In the table, 6 crystals of space group R-3m that contain chlorine appear with their band gap and lattice parameter a. Each value was calculated with PBE+D3(BJ) in CP2K.

| crystal | band gap (eV) | a (Å) |
|---|---|---|
| P5Cl2 | 0.000 | 3.32 |
| NaInCl4 | 1.667 | 4.94 |
| Sr2NCl | 1.894 | 3.87 |
| NaAgCl2 | 2.465 | 3.98 |
| KNaCl2 | 5.099 | 4.18 |
| NaLiCl2 | 5.629 | 3.75 |

Knowing the band gap of a crystal in this set did not tell us much about its lattice parameter a. In this set, the lattice parameter a ranged from 3.32 Å for P5Cl2 to 4.94 Å for NaInCl4. Band gaps calculated with PBE+D3(BJ) are usually smaller than measured ones.